**Table of mean nearest-neighbour distance and density of states near the Fermi level for films that contain calcium**

The table lists mean nearest-neighbour distance and density of states near the Fermi level for 13 films that contain calcium, calculated with PBE in VASP 6.6.1.

\begin{tabular}{lrrrr}
\hline
crystal & crystal structure & film & mean nearest-neighbour distance (Å) & DOS within 0.2 eV of the Fermi level (states/eV per atom) \\
\hline
BaCa2Si3(100) & – & 8 Å, Ca at the surface & 2.824 & 0.7 \\
CaNi2Si2(100) & I4/mmm & 6.0 Å & 2.405 & 0.6 \\
CaSn(100) & Cmcm & 4.8 Å & 3.028 & 1.4 \\
Ca2ZnPt(010) & Amm2 & 8.4 Å & 2.735 & 0.5 \\
CaSi2(11-20) & – & 8 Å, Ca at the surface & 2.652 & 0.4 \\
CaLiMg2(11-20) & – & 7 Å, Li at the surface & 3.257 & 0.9 \\
CaCo2As2(100) & I4/mmm & 4.0 Å & 2.329 & 0.8 \\
Ca6MgAu(100) & C2/m & 11.8 Å & 3.000 & 1.0 \\
CaMg(11-20) & R-3m & 3.7 Å & 3.369 & 1.2 \\
CaYSi4(11-20) & – & 8 Å, Y at the surface & 2.608 & 0.5 \\
Ca2Li(110) & – & 7 Å, Ca at the surface & 2.977 & 1.6 \\
CaTiBePb2(100) & P4/nmm & 4.5 Å & 2.723 & 0.6 \\
Ca2AgSi(010) & Amm2 & 7.8 Å & 2.810 & 0.6 \\
\hline
\end{tabular}

Across the table, the density of states near the Fermi level ranges from 0.4 states/eV per atom for CaSi2(11-20) to 1.6 states/eV per atom for Ca2Li(110). The table shows a tendency for the density of states near the Fermi level to be higher in crystals whose mean nearest-neighbour distance is larger.

The tendency does not hold in every case. Compare Ca2ZnPt(010) and CaCo2As2(100): the former has the larger mean nearest-neighbour distance (2.735 Å against 2.329 Å), but its density of states near the Fermi level is lower (0.5 states/eV per atom against 0.8 states/eV per atom). The comparison of CaLiMg2(11-20) with Ca2Li(110) is also not in line with the tendency: CaLiMg2(11-20) has the larger mean nearest-neighbour distance of the two (3.257 Å for CaLiMg2(11-20), 2.977 Å for Ca2Li(110)), and nevertheless its density of states near the Fermi level is lower (0.9 states/eV per atom for CaLiMg2(11-20), 1.6 states/eV per atom for Ca2Li(110)). The 5 crystals that contain silicon have a mean density of states near the Fermi level of 0.6 states/eV per atom, the remaining ones a mean of 1.0 states/eV per atom.